Computed mean nearest-neighbour distance, density and formation energy of crystals that contain tantalum

What you see in the table are the mean nearest-neighbour distance, density and formation energy of 6 crystals that contain tantalum, calculated with optB88-vdW using SIESTA 5.4.2. The column with the mean atomic mass needs no calculation at all. You can read it off the formula.

```
crystal  structure  mean nearest-neighbour distance (Å)  density (g/cm³)  formation energy (eV/atom)  mean atomic mass (u)
Ta3Nb5        Pmmm                               2.8578             11.5                        0.00                 125.9
TaNbC2       P-6m2                               2.2774             10.6                       −0.32                  74.5
TaNb4C5       C2/m                               2.2298              9.0                       −0.69                  61.3
Ta2O5         Pmmn                               1.9228              7.5                       −3.15                  63.1
TaSbO5        I4mm                               1.9147              4.7                       −1.87                  54.7
TaVO5         I4mm                               1.8126              4.3                       −2.63                  44.6
```

As a rough pattern, crystals with a higher density also tend to have a higher formation energy, though not every pair follows it. Ta2O5 and TaSbO5 go against the trend. Ta2O5 has the higher density of the two (7.5 g/cm³ versus 4.7 g/cm³), but its formation energy of −3.15 eV/atom is lower than the −1.87 eV/atom we get for TaSbO5. If we split the table, the 3 crystals that contain niobium average −0.34 eV/atom in formation energy, and the others average −2.55 eV/atom. If you scan the formation energy column, the top value belongs to Ta3Nb5 with 0.00 eV/atom and the bottom value to Ta2O5 with −3.15 eV/atom.